**Bulk modulus and mean nearest-neighbour distance of crystals that contain oxygen**

Here you find 11 crystals that contain oxygen with their bulk modulus and mean nearest-neighbour distance, all calculated with PET-OMat-S using UPET.

```
crystal,bulk modulus (GPa),mean nearest-neighbour distance (Å)
NbRuMo2O10 (P4mm),109.81,1.812
TiO2 (Pbcn),200.25,1.880
CdCu4O5 (Cm),95.32,1.981
RuO2 (Pa-3),267.24,1.997
NbCrO4 (Cmmm),195.80,2.009
Al2SnPbO6 (Fm-3m),149.93,2.050
SrCoNO2 (P4/mmm),110.48,2.067
Ba3CaMn4O12 (P-3m1),110.58,2.116
Ba2HfTiO6 (Amm2),127.25,2.145
MgCd4O5 (I-4m2),94.89,2.165
Mg2ZnCdO4 (R-3m),146.28,2.177
```

The largest mean nearest-neighbour distance in the table belongs to Mg2ZnCdO4 (2.177 Å), the smallest to NbRuMo2O10 (1.812 Å). In this table, mean nearest-neighbour distance and bulk modulus are not related in any clear way. The mean nearest-neighbour distance of RuO2 (1.997 Å) is close to that of NbCrO4 (2.009 Å). Their bulk moduli, 267.24 GPa and 195.80 GPa, differ clearly.